## Computed density of states near the Fermi level and maximum shift of a host atom for point defects in crystals that contain arsenic

We calculated the density of states near the Fermi level and maximum shift of a host atom of 8 point defects in crystals that contain arsenic. The calculations used PBEsol and were run in GPAW 26.7.0.

| crystal | crystal structure | defect | DOS within 0.4 eV of the Fermi level (states/eV per atom) | max. shift of a host atom (Å) |
|---|---|---|---|---|
| FeSiAs | half-Heusler | As-on-Si antisite, cell of 24 atoms | 0.6 | 0.051 |
| Ti4AlAsC2 | P-6m2 | Al-on-As antisite, cell of 32 atoms | 0.4 | 0.066 |
| Al2GaAs3 | C2/m | As-on-Ga antisite, cell of 30 atoms | 0.4 | 0.035 |
| SrZrAs2 | R-3m | Sr vacancy, cell of 27 atoms | 0.3 | 0.091 |
| As | R-3m | As vacancy, cell of 31 atoms | 0.3 | 0.122 |
| Ga2SbAs | R3m | As vacancy, cell of 27 atoms | 0.2 | 2.361 |
| Sr2AsH | P4/mmm | As vacancy, cell of 31 atoms | 0.1 | 0.081 |
| Ga3Bi2As | Imm2 | Bi-on-Ga antisite (next to 2 As and 2 Bi), cell of 30 atoms | 0.1 | 0.410 |

Crystals with a higher density of states near the Fermi level mostly have a smaller maximum shift of a host atom. The As vacancy in As and the As vacancy in Sr2AsH go against this. The As vacancy in As has a higher density of states near the Fermi level (0.3 states/eV per atom against 0.1 states/eV per atom), yet its maximum shift of a host atom is larger (0.122 Å against 0.081 Å).